The table below lists the change in volume per atom and distance to the site's neighbours of 16 point defects in crystals that contain silicon. All values were calculated with r2SCAN using the unnamed plane-wave code.

| crystal | crystal structure | defect | change in volume (%) | mean distance to neighbours (Å) |
|---|---|---|---|---|
| Pt2Si3 | P6_3/mmc | Ni-doped, cell of 40 atoms | -1.2 | 2.41 |
| W2MoSi4Ge2 | Fmm2 | V-doped, cell of 27 atoms | -0.6 | 2.61 |
| Si2Ge3Sn | P3m1 | In-doped, cell of 24 atoms | -0.4 | 2.58 |
| Zr3Co2Ni2Si5 | Pmm2 | Fe-doped, cell of 24 atoms | 0.1 | 2.52 |
| BaSi2 | Pnma | Ti-doped, cell of 24 atoms | 0.2 | 2.65 |
| Pt2Si | I4/mmm | Zn-doped, cell of 24 atoms | 0.2 | 2.70 |
| TiPt3Si4 | Pm | Ge-doped, cell of 32 atoms | 0.6 | 2.67 |
| TiSi | Cmmm | Nb-doped, cell of 32 atoms | 0.7 | 2.77 |
| Zr5Si2C3 | R-3m | Al-doped, cell of 30 atoms | 0.8 | 2.92 |
| Si | Cmcm | Mg-doped, cell of 60 atoms | 1.0 | 2.54 |
| ScGaSiGeO7 | P1 | Sn-doped, cell of 44 atoms | 2.3 | 1.99 |
| Fe5SiB2 | I4/mcm | Al-doped, cell of 32 atoms | 3.2 | 2.32 |
| Ni3PtSi2Ge2 | Amm2 | 25% Sb | 4.1 | 2.52 |
| TiVSiGe | Pmm2 | 25% In | 4.2 | 2.83 |
| VCoSi | half-Heusler | 25% Pd | 5.2 | 2.45 |
| MgSiO3 | Cmcm | 16.7% Bi | 27.4 | 2.37 |

The values of the change in volume per atom extend from -1.2 %, obtained for Ni-doped Pt2Si3, up to 27.4 %, obtained for MgSiO3 with 16.7% Bi. No clear relation between the distance to the site's neighbours and the change in volume per atom can be discerned in this table.